## Crystals of space group P3m1: formation energy, mean nearest-neighbour distance and maximum zone-centre phonon frequency without LO shift

Included here are 8 crystals of space group P3m1, each with its formation energy, mean nearest-neighbour distance and maximum zone-centre phonon frequency without LO shift. The calculations were carried out in UPET 0.3.1 at the PET-OMat-S level.

| crystal | formation energy (eV/atom) | mean nearest-neighbour distance (Å) | max. phonon at Γ, no LO shift (cm⁻¹) |
|---|---|---|---|
| Sc4AlBN6 | −1.287 | 1.927 | 1180.9 |
| Sc3In4BN8 | −0.525 | 2.032 | 1140.5 |
| Si5PbC6 | 0.177 | 1.912 | 918.3 |
| YScGaN3 | −1.186 | 2.265 | 598.8 |
| VInAsN | −0.199 | 2.255 | 531.6 |
| FeCo8Ni | 0.013 | 2.464 | 275.9 |
| Mn2SeS | −0.443 | 2.474 | 267.4 |
| Hg2Pb2SeS3 | −0.263 | 2.713 | 245.4 |

Across the set, mean nearest-neighbour distance ranges from 1.912 Å for Si5PbC6 to 2.713 Å for Hg2Pb2SeS3. In most cases, the entries with a larger mean nearest-neighbour distance are those with a lower maximum zone-centre phonon frequency without LO shift. Sc4AlBN6 and Si5PbC6 go against this tendency. The mean nearest-neighbour distance of Sc4AlBN6 is larger (1.927 Å compared with 1.912 Å), but its maximum zone-centre phonon frequency without LO shift, at 1180.9 cm⁻¹, is higher than the 918.3 cm⁻¹ of Si5PbC6.

The calculations say nothing about whether all of these crystals can be made. Some have only ever been proposed in theory.